## Films with (11-20) faces, calculated electron affinity, ionisation energy and minimum direct gap

For 11 films with (11-20) faces, the electron affinity, ionisation energy and minimum direct gap were calculated with HSE06@PBE using GPAW. The results are given below. The geometries used here had been relaxed with PBE.

| crystal | crystal structure | film | electron affinity (eV) | ionisation energy (eV) | minimum direct gap (eV) |
|---|---|---|---|---|---|
| MgHgS2(11-20) | R3m | 8.3 Å | 4.2 | 6.8 | 2.6 |
| CdTe(11-20) | wurtzite | 14.0 Å | 3.9 | 5.8 | 1.9 |
| AlInAs2(11-20) | R3m | 8.4 Å | 3.7 | 5.5 | 1.8 |
| LiTaO3(11-20) | R3c | 7.8 Å | 3.3 | 8.2 | 4.9 |
| MgCdTe2(11-20) | P3m1 | 7.0 Å | 3.3 | 6.1 | 2.8 |
| ZnS(11-20) | wurtzite | 5.8 Å | 3.2 | 7.1 | 3.8 |
| MgCd2Te3(11-20) | P3m1 | 4.7 Å | 3.2 | 6.0 | 2.9 |
| Al2CS(11-20) | R3m | 3.5 Å | 2.7 | 5.4 | 2.7 |
| BN(11-20) | wurtzite | 7.7 Å | 2.1 | 7.5 | 5.7 |
| Cs2O(11-20) | R-3m | 8.5 Å | 1.3 | 3.1 | 1.9 |
| BaSrO2(11-20) | R-3m | 9.6 Å | 1.2 | 4.0 | 2.8 |

BN(11-20) shows the largest minimum direct gap, 5.7 eV, while AlInAs2(11-20) shows the smallest minimum direct gap, 1.8 eV. The ionisation energy and the minimum direct gap generally rise together across the table. CdTe(11-20) and BaSrO2(11-20) run against this tendency: CdTe(11-20) has the higher ionisation energy (5.8 eV against 4.0 eV), yet its minimum direct gap is smaller (1.9 eV against 2.8 eV).